Calculated work function and density of states near the Fermi level of films with (100) faces

The table lists the work function and density of states near the Fermi level of 11 films with (100) faces, calculated with RPBE in SIESTA 5.4.2. Before these calculations, we relax all crystal structures with PBEsol.

| crystal | crystal structure | film | work function (eV) | DOS within 0.2 eV of the Fermi level (states/eV per atom) |
|---|---|---|---|---|
| W2MoSi6(100) | C2/m | 3.9 Å | 4.549 | 0.85 |
| Ta2Se(100) | P4/nmm | 6.7 Å | 3.525 | 0.84 |
| HfTiSi2(100) | Pmn2_1 | 3.7 Å | 3.806 | 0.68 |
| NiSi(100) | Pnma | 7.7 Å | 4.607 | 0.58 |
| In2SbP(100) | – | 12 Å, P at the surface | 4.175 | 0.53 |
| MgCuS2(100) | C2/m | 6.7 Å | 5.131 | 0.53 |
| In2SbAs(100) | – | 12 Å, As at the surface | 4.068 | 0.44 |
| TaAl3(100) | I4/mmm | 11.5 Å | 4.013 | 0.40 |
| In2SbN(100) | – | 12 Å, N at the surface | 4.548 | 0.38 |
| VO2(100) | rutile | 4.5 Å | 5.221 | 0.38 |
| Al2CuAu(100) | P2_1/m | 6.2 Å | 4.077 | 0.34 |

- VO2(100) has the largest work function in the table, at 5.221 eV, and Ta2Se(100) the smallest, at 3.525 eV.
- Across these crystals, knowing the work function tells little about the density of states near the Fermi level.
- For W2MoSi6(100) and In2SbN(100), the density of states near the Fermi level differs clearly (0.85 states/eV per atom and 0.38 states/eV per atom), although the work function is nearly the same (4.549 eV and 4.548 eV).